# Density of states near the Fermi level and maximum atomic spin moment of crystals of space group Amm2

For each of 6 crystals of space group Amm2, the table shows the density of states near the Fermi level and maximum atomic spin moment. These figures were computed with PBE, using Quantum ESPRESSO. The crystal structures were relaxed beforehand with PBEsol.

\begin{tabular}{lrr}
\hline
crystal & DOS within 0.2 eV of the Fermi level (states/eV per atom) & max. spin moment of an atom (μB) \\
\hline
NbMoO5 & 0.261 & 0.297 \\
RuPbSeO3 & 0.566 & 0.611 \\
Fe3Pt2Re3 & 0.818 & 1.832 \\
Fe4Co2NiPt & 0.818 & 2.756 \\
Fe3Pd2Re3 & 0.904 & 2.004 \\
Mn2Fe2Ni3Pt & 0.918 & 3.067 \\
\hline
\end{tabular}

The maximum atomic spin moment ranges from 0.297 μB for NbMoO5 to 3.067 μB for Mn2Fe2Ni3Pt. Crystals with a higher density of states near the Fermi level tend to have a larger maximum atomic spin moment as well. Compare Fe3Pd2Re3 with Fe4Co2NiPt. With 0.904 states/eV per atom against 0.818 states/eV per atom, Fe3Pd2Re3 has the higher density of states near the Fermi level. Its maximum atomic spin moment, however, is smaller, at 2.004 μB against 2.756 μB. Taken as a group, the 3 crystals that contain platinum have a mean maximum atomic spin moment of 2.552 μB. The remaining crystals have a mean of 0.971 μB.